### Drude plasma energy and basal-plane product of resistivity and mean free path of crystals that contain cobalt

We calculated the Drude plasma energy and basal-plane product of resistivity and mean free path of 11 crystals that contain cobalt with PBEsol, running the calculations in VASP 6.6.1. The table gathers the results. Unlike the other values, the mean atomic mass is simply worked out from the formula of each crystal.

| crystal | structure | Drude plasma energy (eV) | mean atomic mass (u) | basal-plane product of resistivity and mean free path (×10⁻¹⁶ Ω m²) |
|---|---|---|---|---|
| Ta2Co | I4/mcm | 3.740 | 140 | 12.43 |
| CoNiPt2 | I-4m2 | 5.330 | 127 | 6.76 |
| FeCoPt2 | R-3m | 6.425 | 126 | 5.69 |
| TiCoIr2 | P4mm | 4.157 | 123 | 8.27 |
| CoNiPd2 | P-6m2 | 5.878 | 83 | 6.20 |
| CoRh | P3m1 | 5.956 | 81 | 5.25 |
| CoRu | WC type | 6.831 | 80 | 4.96 |
| CoNiMo | P3m1 | 5.640 | 71 | 5.39 |
| YCo2Ge2 | I4/mmm | 3.852 | 70 | 17.14 |
| CoNiCu | P3m1 | 6.297 | 60 | 5.65 |
| AlGa2Co2 | P-3m1 | 4.795 | 57 | 7.70 |

For basal-plane product of resistivity and mean free path, the table runs from 4.96 ×10⁻¹⁶ Ω m² for CoRu up to 17.14 ×10⁻¹⁶ Ω m² for YCo2Ge2. A crystal with a larger basal-plane product of resistivity and mean free path will, more often than not, have a lower Drude plasma energy. Not every pair follows this rule. FeCoPt2 has a larger basal-plane product of resistivity and mean free path than CoRh (5.69 ×10⁻¹⁶ Ω m² against 5.25 ×10⁻¹⁶ Ω m²), yet its Drude plasma energy is higher: 6.425 eV against 5.956 eV.